**Band gap, layer spacing and mean nearest-neighbour distance calculated for sheets that contain gallium**

Using VASP 6.6.1 with rev-vdW-DF2, we calculated the band gap, layer spacing and mean nearest-neighbour distance of 11 sheets that contain gallium. The table summarizes the values.

| crystal | form | band gap (eV) | layer spacing (Å) | mean nearest-neighbour distance (Å) |
|---|---|---|---|---|
| GaIn2SeS3 | 2 layers | 0.00 | 12.85 | 2.4796 |
| Ga2FeS4 | 2 layers | 0.00 | 12.25 | 2.2876 |
| MnGa2S4 | 2 layers | 0.00 | 12.17 | 2.3228 |
| Ga2TeSe2 | 2 layers | 0.00 | 9.53 | 2.6126 |
| GaAsTeSe2 | 2 layers | 0.00 | 9.49 | 2.6469 |
| Ga2InTeSe2 | 2 layers | 0.87 | 8.35 | 2.5556 |
| Ga2TeS | 2 layers | 0.29 | 8.06 | 2.4857 |
| GaInS2 | parallel, S over a hollow | 1.34 | 8.00 | 2.4499 |
| GaSe | turned 180°, Se over a hollow | 1.32 | 7.98 | 2.4687 |
| Ga2SeS | 4 layers | 1.03 | 7.91 | 2.4167 |
| Ga2Se5 | 2 layers | 1.21 | 6.16 | 2.4474 |

The band gap and the layer spacing mostly move in opposite directions. A crystal with a larger band gap usually has a smaller layer spacing. One exception: GaInS2 has a larger band gap than Ga2SeS (1.34 eV against 1.03 eV), while the layer spacing of GaInS2 is larger (8.00 Å against 7.91 Å).